Below are the maximum gap near the Fermi level, distance to the site's neighbours, change in volume per atom and maximum atomic spin moment of 10 point defects in crystals that contain zinc. The values are results of PBEsol calculations carried out with the unnamed plane-wave code.

| crystal | crystal structure | defect | max. gap near the Fermi level (eV) | mean distance to neighbours (Å) | change in volume (%) | max. spin moment of an atom (μB) |
|---|---|---|---|---|---|---|
| Sr2ZnMoO6 | I4/m | V-doped, cell of 40 atoms | 1.90 | 1.88 | -1.476 | 0.1 |
| ZnO | P4_2/mnm | N-doped, +3% biaxial strain in the (001) plane, cell of 32 atoms | 0.43 | 1.94 | -0.478 | 0.3 |
| MgZnO2 | P3m1 | Cu-doped, cell of 36 atoms | 0.87 | 1.98 | -0.164 | 0.6 |
| InGaZnO4 | R3m | Li-doped, cell of 49 atoms | 1.39 | 2.04 | -0.376 | 0.2 |
| ZnAl2O4 | spinel | Ag-doped, cell of 56 atoms | 3.13 | 2.09 | 1.349 | 0.4 |
| Mg3Zn2O5 | R-3m | N-doped, cell of 40 atoms | 2.11 | 2.11 | 0.339 | 0.4 |
| ZnAlGaO4 | Imma | Au-doped, cell of 28 atoms | 1.28 | 2.12 | 3.031 | 0.4 |
| Zn4SiSnO8 | F-43m | P-doped, cell of 56 atoms | 0.79 | 2.19 | 2.540 | 0.2 |
| ZnSe | zinc blende | Fe-doped, cell of 54 atoms | 0.64 | 2.41 | -0.113 | 3.2 |
| ZnS | R3m | 5% Sb | 1.28 | 2.67 | 2.397 | 0.3 |

The change in volume per atom and the distance to the site's neighbours tend to increase together: crystals with a larger change in volume per atom mostly have a larger distance to the site's neighbours. The trend is broken by Ag-doped ZnAl2O4 and Fe-doped ZnSe. With 1.349 %, Ag-doped ZnAl2O4 has a larger change in volume per atom than Fe-doped ZnSe with -0.113 %, but the distance to the site's neighbours of Ag-doped ZnAl2O4 (2.09 Å) is smaller than that of Fe-doped ZnSe (2.41 Å). Au-doped ZnAlGaO4 has the largest change in volume per atom (3.031 %) and V-doped Sr2ZnMoO6 the smallest (-1.476 %).